Crystals of the Cu3Au type: calculated density of states near the Fermi level and lattice parameter a

Calculations with revPBE in GPAW 26.7.0 provided the density of states near the Fermi level and lattice parameter a of 11 crystals of the Cu3Au type, which are listed in the table below.

```
crystal  DOS within 0.2 eV of the Fermi level (states/eV per atom)  a (Å)
Mg3In                                                        0.415  4.537
Mg3Sn                                                        0.412  4.519
Zr3Ag                                                        1.406  4.429
Nb3Sn                                                        1.045  4.236
Ti3Sn                                                        1.420  4.192
Pt3Sn                                                        0.295  4.075
InPt3                                                        0.792  4.066
ScPd3                                                        0.635  4.033
VPt3                                                         1.157  3.936
FePt3                                                        1.026  3.929
VIr3                                                         0.581  3.844
```

Knowing the density of states near the Fermi level of a crystal in this table gives no clear indication of its lattice parameter a. With 1.420 states/eV per atom, the density of states near the Fermi level of Ti3Sn is the highest in the table. That of Pt3Sn, 0.295 states/eV per atom, is the lowest.